We calculated the density and volume per atom of 9 crystals of space group P-43m with r2SCAN+rVV10, using VASP, and the results are collected in the following table. The mean atomic mass is not a calculated quantity but follows directly from the chemical formula.

```json
[
  {"crystal": "PbBr4", "density (g/cm³)": 4.960, "mean atomic mass (u)": 105.36, "volume per atom (Å³)": 35.275},
  {"crystal": "MgBe3Te4", "density (g/cm³)": 4.638, "mean atomic mass (u)": 70.22, "volume per atom (Å³)": 25.141},
  {"crystal": "GeBr4", "density (g/cm³)": 3.765, "mean atomic mass (u)": 78.45, "volume per atom (Å³)": 34.601},
  {"crystal": "Hg4SeS3", "density (g/cm³)": 7.618, "mean atomic mass (u)": 122.19, "volume per atom (Å³)": 26.636},
  {"crystal": "SnBr4", "density (g/cm³)": 4.106, "mean atomic mass (u)": 87.67, "volume per atom (Å³)": 35.451},
  {"crystal": "Zn4SeS3", "density (g/cm³)": 4.516, "mean atomic mass (u)": 54.58, "volume per atom (Å³)": 20.073},
  {"crystal": "SiBr4", "density (g/cm³)": 3.357, "mean atomic mass (u)": 69.54, "volume per atom (Å³)": 34.401},
  {"crystal": "Mn3ZnTe4", "density (g/cm³)": 4.977, "mean atomic mass (u)": 92.57, "volume per atom (Å³)": 30.889},
  {"crystal": "Mg3BeTe4", "density (g/cm³)": 4.042, "mean atomic mass (u)": 74.04, "volume per atom (Å³)": 30.418}
]
```

The density is highest for Hg4SeS3 (7.618 g/cm³) and lowest for SiBr4 (3.357 g/cm³). For most of the crystals, a higher density goes together with a higher mean atomic mass. One departure from the trend involves Zn4SeS3 and GeBr4: Zn4SeS3 has the higher density of the two (4.516 g/cm³ versus 3.765 g/cm³) but the lower mean atomic mass (54.58 u versus 78.45 u). Each atom of GeBr4 occupies more volume than in Zn4SeS3 (34.601 Å³ against 20.073 Å³). This is the whole reason why GeBr4 is the less dense of the two despite its heavier atoms, since density is the mean atomic mass divided by the volume per atom. Those 4 crystals that contain bromine show a mean density of 4.047 g/cm³, whereas the others show 5.158 g/cm³.